The table below has 12 crystals of space group P4/mmm in it. The columns are elastic constant C11, shear modulus and mean nearest-neighbour distance. None of it is measured. It all comes from MACE-MPA-0 runs in MACE.

| crystal | C11 (GPa) | shear modulus (GPa) | mean nearest-neighbour distance (Å) |
|---|---|---|---|
| Er2ZnSi | 80.85 | 15 | 3.027 |
| NaInO | 86.03 | 38 | 2.262 |
| CaMgNb2P4 | 204.44 | 53 | 2.607 |
| Ba2MnCrO6 | 208.90 | 69 | 2.114 |
| Sr2SnPbO6 | 217.22 | 71 | 2.243 |
| Mg2TaPt3 | 247.56 | 71 | 2.779 |
| NiCu | 266.18 | 64 | 2.516 |
| LiLaSn2O6 | 283.24 | 72 | 2.190 |
| BaNb2PbO6 | 285.76 | 57 | 2.237 |
| BaHf2SnO6 | 305.68 | 77 | 2.253 |
| ZrTi2MoN4 | 420.35 | 99 | 2.114 |
| FeAuIr6 | 451.53 | 141 | 2.694 |

For the shear modulus, the two ends are FeAuIr6 at 141 GPa and Er2ZnSi at 15 GPa. Now compare the shear modulus with the elastic constant C11. A higher shear modulus mostly comes with a higher elastic constant C11. But look at Sr2SnPbO6 and BaNb2PbO6. Sr2SnPbO6 has the higher shear modulus, 71 GPa against 57 GPa. Yet its elastic constant C11 is lower: 217.22 GPa against 285.76 GPa.